Each row gives the maximum shift of a host atom and density of states near the Fermi level of one of 18 point defects in crystals that contain hafnium, as calculated with PBEsol in VASP.

| crystal | crystal structure | defect | max. shift of a host atom (Å) | DOS within 0.4 eV of the Fermi level (states/eV per atom) |
|---|---|---|---|---|
| ZrHf3C2N2 | P4mm | Hf vacancy (site 3 of 3), cell of 31 atoms | 0.111 | 0.177 |
| ZrHfSe4 | R-3m | Zr vacancy, cell of 23 atoms | 1.432 | 0.213 |
| Hf3TiC4 | Pmmm | Hf vacancy (site 2 of 2), cell of 31 atoms | 0.088 | 0.246 |
| HfN | rock salt | B interstitial, cell of 55 atoms | 1.519 | 0.260 |
| Hf3CN2 | P2_1/m | C vacancy, cell of 23 atoms | 0.066 | 0.269 |
| Hf2CO | R-3m | O vacancy, cell of 27 atoms | 0.055 | 0.294 |
| ZrHf2C3 | P-3m1 | Hf vacancy, cell of 23 atoms | 0.096 | 0.298 |
| HfNb3C4 | R-3m | Nb vacancy (site 1 of 2), cell of 31 atoms | 0.061 | 0.305 |
| ZrHf3N4 | P4/mmm | N vacancy (next to 5 Hf and 1 Zr), cell of 31 atoms | 0.037 | 0.313 |
| Zr3HfTi2N6 | P-3m1 | Zr vacancy (site 1 of 2), cell of 47 atoms | 0.101 | 0.328 |
| HfTiCN | I-4m2 | C vacancy (next to 4 Hf and 2 Ti), cell of 31 atoms | 0.178 | 0.329 |
| HfTi4N5 | C2/m | Ti vacancy (site 2 of 2), cell of 29 atoms | 0.116 | 0.330 |
| HfTi2CN2 | Imm2 | Ti-on-Hf antisite, cell of 30 atoms | 0.041 | 0.345 |
| HfTiN2 | P4/mmm | Ti vacancy, +2% biaxial strain in the (001) plane, cell of 31 atoms | 0.142 | 0.393 |
| Hf2InC | P6_3/mmc | Hf vacancy, cell of 31 atoms | 0.105 | 0.441 |
| HfWC | P3m1 | C vacancy, cell of 26 atoms | 0.076 | 0.512 |
| HfTiNb2Si4 | R3m | Nb vacancy (site 1 of 2), cell of 31 atoms | 0.273 | 0.531 |
| Ba3Sc2HfO9 | P-3m1 | Ba vacancy (site 1 of 2), cell of 29 atoms | 0.116 | 0.949 |

Of all entries, the B interstitial in HfN has the largest maximum shift of a host atom, at 1.519 Å, and the N vacancy in ZrHf3N4 the smallest, at 0.037 Å. Here maximum shift of a host atom and density of states near the Fermi level vary without a clear connection.